**Crystals that contain copper: minimum direct gaps**

Calculations with B3LYP in VASP 6.6.1 give the minimum direct gaps of the 12 crystals that contain copper shown in the table. All structures are those obtained by prior relaxation with PBE. Unlike the other quantities, the mean atomic mass is taken from the formula rather than calculated.

```
crystal,mean atomic mass (u),minimum direct gap (eV)
CuBiSeO (P4/nmm),92,1.616
Cu2Ag2SO (Cmm2),65,2.276
Cu2O (Pn-3m),48,2.401
Lu3CuTe2S3 (P-62m),104,2.688
ScInCu2O4 (P2/m),44,3.123
ScInCu2O4 (P-3m1),44,3.202
Li3CuO3 (P4_2/mnm),19,3.210
CuAgCl2 (P4/mmm),61,3.485
AlInCu2O4 (P-3m1),42,3.527
NaCuCl2 (P4/mmm),39,3.789
ScAlCu2O4 (P2/m),33,3.973
AlGaCu2O4 (P-3m1),36,4.417
```

Among these crystals the minimum direct gap is largest for AlGaCu2O4 (4.417 eV) and smallest for CuBiSeO (1.616 eV). Mean atomic mass and minimum direct gap tend to move in opposite directions, a higher mean atomic mass mostly going with a smaller minimum direct gap. NaCuCl2 departs from this: its mean atomic mass is higher than that of Li3CuO3 (39 u against 19 u), yet its minimum direct gap is larger (3.789 eV against 3.210 eV). CuAgCl2 and ScInCu2O4 (P2/m) also depart from the tendency: CuAgCl2 has the higher mean atomic mass (61 u against 44 u), yet its minimum direct gap is larger (3.485 eV against 3.123 eV).